### Mean nearest-neighbour distance, density of states near the Fermi level and formation energy of crystals that contain arsenic

The table below gives the mean nearest-neighbour distance, density of states near the Fermi level and formation energy for 13 crystals that contain arsenic, all of them calculated with PBEsol in VASP 6.6.1.

| crystal | structure | mean nearest-neighbour distance (Å) | DOS within 0.2 eV of the Fermi level (states/eV per atom) | formation energy (eV/atom) |
|---|---|---|---|---|
| Ga5Sb3As2 | R3m | 2.5379 | 0.035 | −0.17 |
| Al2InBAs4 | P3m1 | 2.3474 | 0.044 | −0.05 |
| ZnSbAsO | P4/nmm | 2.4027 | 0.147 | −0.53 |
| Al4AsPN2 | P-42m | 2.0704 | 0.163 | −0.68 |
| Ni3Si5As | P3m1 | 2.3251 | 0.239 | −0.37 |
| Cu4SnAs | P4mm | 2.5173 | 0.305 | 0.01 |
| Zr5As3C2 | R-3m | 2.5051 | 0.335 | −1.00 |
| ZnSn5BiAsP2 | Amm2 | 2.6122 | 0.439 | 0.14 |
| TaInAs | C2 | 2.6610 | 0.451 | −0.02 |
| Hg3As2 | Pn-3m | 2.7855 | 0.467 | 0.31 |
| CdCoSi2As2 | R3m | 2.4476 | 0.555 | 0.07 |
| CoPtAsP | Pmm2 | 2.3602 | 0.600 | −0.31 |
| CrFeAsP | P3m1 | 2.3296 | 0.635 | −0.33 |

The formation energy and the mean nearest-neighbour distance broadly go together in this table. A higher formation energy usually comes with a larger mean nearest-neighbour distance. This does not hold for Al2InBAs4 and Zr5As3C2. Although Al2InBAs4 has the higher formation energy (−0.05 eV/atom against −1.00 eV/atom), its mean nearest-neighbour distance (2.3474 Å) is smaller than that of Zr5As3C2 (2.5051 Å).